# Calculated density, band gap and lattice parameter a for crystals of space group R-3c that contain fluorine

For 6 crystals of space group R-3c that contain fluorine, the density, band gap and lattice parameter a were calculated with PBE using Quantum ESPRESSO, and the results are collected in the table.

| crystal | density (g/cm³) | band gap (eV) | a (Å) |
|---|---|---|---|
| CsSrF3 | 4.143 | 6.3 | 6.82 |
| GaF3 | 4.201 | 4.6 | 5.11 |
| InF3 | 4.356 | 4.0 | 5.59 |
| K3CO3F | 2.401 | 3.9 | 7.57 |
| TlF3 | 6.222 | 1.7 | 5.61 |
| IrF3 | 8.054 | 1.0 | 5.06 |

Crystals with a higher density mostly had a smaller lattice parameter a. TlF3 did not follow this tendency. Its density was higher than that of GaF3 (6.222 g/cm³ against 4.201 g/cm³), yet its lattice parameter a was larger, at 5.61 Å against 5.11 Å. Of the crystals in the table, K3CO3F had the largest lattice parameter a, at 7.57 Å, and IrF3 the smallest lattice parameter a, at 5.06 Å.